# Computed minimum direct gap and ionisation energy across films with (110) faces

The table below lists the calculated minimum direct gap and ionisation energy of 10 films with (110) faces. All values were obtained with r2SCAN+D4 in VASP. Structural relaxation had been done separately, with r2SCAN, prior to the calculations reported here.

| crystal | crystal structure | film | minimum direct gap (eV) | ionisation energy (eV) |
|---|---|---|---|---|
| Ca2AuN(110) | Cmcm | 3.4 Å | 0.849 | 2.662 |
| HgCdTe2(110) | Pmc2_1 | 11.9 Å | 1.089 | 5.310 |
| LaSO(110) | Cmce | 10.7 Å | 2.336 | 3.812 |
| MgO(110) | rock salt | 6.0 Å | 2.574 | 4.910 |
| ZnS(110) | zinc blende | 11.4 Å | 2.932 | 6.321 |
| NaHS(110) | P2_1/m | 8.7 Å | 3.977 | 5.271 |
| RbBr(110) | rock salt | 7.4 Å | 4.278 | 5.552 |
| SiO2(110) | rutile | 5.9 Å | 5.012 | 8.507 |
| KCl(110) | CsCl type | 10.6 Å | 5.094 | 5.846 |
| Li2SiO3(110) | Cmc2_1 | 9.2 Å | 5.255 | 7.135 |

The minimum direct gap and the ionisation energy tend to rise together: a larger minimum direct gap usually comes with a higher ionisation energy. An exception is found in MgO(110) and HgCdTe2(110). The minimum direct gap is 2.574 eV for MgO(110) and 1.089 eV for HgCdTe2(110), so MgO(110) has the larger minimum direct gap, while its ionisation energy, 4.910 eV, is lower than that of HgCdTe2(110), 5.310 eV.